### Calculated density of states near the Fermi level, net spin moment per atom and degree of spin polarisation near the Fermi level of crystals that contain manganese

This section reports calculated density of states near the Fermi level, net spin moment per atom and degree of spin polarisation near the Fermi level for 12 crystals that contain manganese. All values were obtained with revPBE as implemented in Quantum ESPRESSO. The atomic positions and cell parameters were fixed at the result of a preceding relaxation with PBEsol.

```json
[
  {"crystal": "Cs2MnTlCl6", "structure": "Fm-3m", "DOS within 0.2 eV of the Fermi level (states/eV per atom)": 0.22, "net moment per atom (μB)": 0.40, "degree of spin polarisation (%)": 100.0},
  {"crystal": "Cs2MnTlF6", "structure": "Fm-3m", "DOS within 0.2 eV of the Fermi level (states/eV per atom)": 0.35, "net moment per atom (μB)": 0.40, "degree of spin polarisation (%)": 100.0},
  {"crystal": "Sr2MnAlO6", "structure": "P4/mmm", "DOS within 0.2 eV of the Fermi level (states/eV per atom)": 0.55, "net moment per atom (μB)": 0.23, "degree of spin polarisation (%)": 63.3},
  {"crystal": "LaMn2Ag3", "structure": "P6/mmm", "DOS within 0.2 eV of the Fermi level (states/eV per atom)": 0.79, "net moment per atom (μB)": 1.20, "degree of spin polarisation (%)": 41.5},
  {"crystal": "SrMn2O3", "structure": "Cmmm", "DOS within 0.2 eV of the Fermi level (states/eV per atom)": 0.37, "net moment per atom (μB)": 1.15, "degree of spin polarisation (%)": 34.5},
  {"crystal": "Sr2VMnO6", "structure": "P4/mmm", "DOS within 0.2 eV of the Fermi level (states/eV per atom)": 0.21, "net moment per atom (μB)": 0.28, "degree of spin polarisation (%)": 27.1},
  {"crystal": "Sr2MnFeO6", "structure": "P4/mmm", "DOS within 0.2 eV of the Fermi level (states/eV per atom)": 0.21, "net moment per atom (μB)": 0.66, "degree of spin polarisation (%)": 26.8},
  {"crystal": "LaMn2Ni3", "structure": "P6/mmm", "DOS within 0.2 eV of the Fermi level (states/eV per atom)": 0.76, "net moment per atom (μB)": 1.28, "degree of spin polarisation (%)": 17.6},
  {"crystal": "Mn2CoNi5", "structure": "Pmmm", "DOS within 0.2 eV of the Fermi level (states/eV per atom)": 1.10, "net moment per atom (μB)": 1.21, "degree of spin polarisation (%)": 16.0},
  {"crystal": "Mn2Ni5Pt", "structure": "Pmmm", "DOS within 0.2 eV of the Fermi level (states/eV per atom)": 0.99, "net moment per atom (μB)": 1.16, "degree of spin polarisation (%)": 10.7},
  {"crystal": "Cs2MnTlH6", "structure": "Fm-3m", "DOS within 0.2 eV of the Fermi level (states/eV per atom)": 0.25, "net moment per atom (μB)": 0.39, "degree of spin polarisation (%)": 5.7},
  {"crystal": "Mn2NF", "structure": "R-3m", "DOS within 0.2 eV of the Fermi level (states/eV per atom)": 0.73, "net moment per atom (μB)": 1.02, "degree of spin polarisation (%)": 5.0}
]
```

- The largest net spin moment per atom in the table belongs to LaMn2Ni3 (1.28 μB), the smallest to Sr2MnAlO6 (0.23 μB).
- Crystals with a higher density of states near the Fermi level tend to have a larger net spin moment per atom as well, although the relation is not strict.
- Not every pair follows the trend, however. Sr2MnAlO6 has a higher density of states near the Fermi level than Sr2MnFeO6, with 0.55 states/eV per atom compared with 0.21 states/eV per atom, but its net spin moment per atom of 0.23 μB is smaller than the 0.66 μB of Sr2MnFeO6.
- The mean net spin moment per atom is 1.22 μB for the 3 crystals that contain nickel and 0.64 μB for all other crystals in the table.